### Substitution energy and gap between filled and empty levels in magnesium-doped crystals that contain oxygen

Calculated with PBE in Quantum ESPRESSO: substitution energy and gap between filled and empty levels of 8 magnesium-doped crystals that contain oxygen.

```
crystal     crystal structure                      defect  substitution energy (eV)  gap between filled and empty levels (eV)
Y2O3                     Ia-3  Mg-doped, cell of 40 atoms                       5.2                                     0.000
Zn2In2CdO6                R3m  Mg-doped, cell of 44 atoms                      -2.6                                     0.587
ZnGeO3                    R-3  Mg-doped, cell of 40 atoms                      -2.9                                     2.292
AlGa2InO6                  R3  Mg-doped, cell of 40 atoms                       2.8                                     0.000
AlGaIn2O6                  R3  Mg-doped, cell of 40 atoms                       2.8                                     0.000
TiFeO3                    R3c  Mg-doped, cell of 40 atoms                      -3.6                                     0.056
Li3PO4                 Pmn2_1  Mg-doped, cell of 32 atoms                       2.8                                     0.035
NaCuO2                   C2/m  Mg-doped, cell of 48 atoms                      -1.8                                     0.000
```

Crystals with a larger gap between filled and empty levels mostly have a lower substitution energy. Against the trend, Mg-doped Li3PO4 has a larger gap between filled and empty levels than Mg-doped NaCuO2, 0.035 eV against 0.000 eV, and a substitution energy that is higher, 2.8 eV against -1.8 eV. The defects are neutral. Their energies refer to atoms exchanged with the pure elements.